# Crystals that contain tellurium: density, band gap and mean nearest-neighbour distance

We calculated density, band gap and mean nearest-neighbour distance for 14 crystals that contain tellurium. The runs used r2SCAN in VASP. Results are in the table. Unlike the other columns, mean atomic mass is not a calculated value. It is set by the formula.

| crystal | mean atomic mass (u) | density (g/cm³) | band gap (eV) | mean nearest-neighbour distance (Å) |
|---|---|---|---|---|
| Mg3TeSe2 (P6_3mc) | 59.7 | 3.5 | 2.4 | 2.61 |
| Zn8TeSe3S4 (P3m1) | 63.5 | 4.8 | 0.8 | 2.38 |
| Zn6Te5S (P31m) | 88.5 | 5.5 | 1.6 | 2.52 |
| Mg2ZnHgTe3S (Pmm2) | 91.2 | 5.1 | 1.0 | 2.60 |
| Ge3Te2Se (P-3m1) | 92.0 | 6.1 | 0.2 | 2.91 |
| Cd5Te2Se2S (Imm2) | 100.7 | 5.5 | 0.9 | 2.68 |
| Ge2Sn4Te3Se3 (P2/m) | 103.3 | 6.1 | 0.0 | 3.01 |
| Cd3Te2Se (P31m) | 111.9 | 5.6 | 0.9 | 2.73 |
| Sn3Te2Se (I4/mmm) | 115.1 | 6.2 | 0.0 | 3.07 |
| CdCu2PbTe4 (I-42m) | 119.6 | 6.4 | 0.0 | 2.66 |
| CdSn2Te3 (P-3m1) | 122.1 | 6.6 | 0.0 | 3.12 |
| TaNbTe8 (P422) | 129.5 | 7.1 | 0.0 | 2.89 |
| Cd3HgTe4 (P-43m) | 131.0 | 6.2 | 0.7 | 2.84 |
| SnPbTe2 (Pmma) | 145.3 | 7.0 | 0.0 | 3.23 |

The density of TaNbTe8 is the highest in the set (7.1 g/cm³). The density of Mg3TeSe2 is the lowest (3.5 g/cm³). The trend is positive. Crystals whose density is higher usually show a higher mean atomic mass. CdSn2Te3 and Cd3HgTe4 do not fit. With 6.6 g/cm³ against 6.2 g/cm³, CdSn2Te3 has the higher density. Its mean atomic mass, 122.1 u, is nonetheless lower than that of Cd3HgTe4, 131.0 u. Why is Cd3HgTe4 less dense than CdSn2Te3 despite heavier atoms? The volume per atom is larger: 35.328 Å³ for Cd3HgTe4, 30.932 Å³ for CdSn2Te3. Since density is mass per atom over volume per atom, the extra volume outweighs the extra mass.